The 13 crystals of space group Pma2 that contain oxygen in the table come with their band gap and formation energy. These are rev-vdW-DF2 results from VASP 6.6.1.

| crystal | band gap (eV) | formation energy (eV/atom) |
|---|---|---|
| In2TeO3 | 0.00 | -0.953 |
| BaPbO2 | 1.75 | -2.054 |
| BaSnO2 | 1.75 | -2.131 |
| InAgO | 0.00 | -0.438 |
| Ag2TeO3 | 1.30 | -0.612 |
| InCuO | 0.00 | -0.567 |
| CuBiO2 | 0.98 | -0.827 |
| InAuO | 0.00 | -0.351 |
| GeSnO2 | 1.83 | -1.326 |
| SnPbO2 | 1.54 | -1.339 |
| Na2TeO3 | 2.45 | -1.574 |
| LiInO | 0.00 | -1.288 |
| Au2TeO3 | 0.73 | -0.416 |

The highest formation energy in the table belongs to InAuO, at -0.351 eV/atom. The lowest belongs to BaSnO2, at -2.131 eV/atom. On the whole, the band gap is smaller in crystals whose formation energy is higher. The tendency does not hold for Ag2TeO3 compared with LiInO. Ag2TeO3 has the higher formation energy, -0.612 eV/atom against -1.288 eV/atom. Its band gap of 1.30 eV is still larger than the 0.00 eV of LiInO. The 3 crystals that contain tin have a mean formation energy of -1.599 eV/atom. The others average -0.908 eV/atom. In the series InCuO -0.567 eV/atom, InAgO -0.438 eV/atom, InAuO -0.351 eV/atom, each heavier element gives a larger value of formation energy.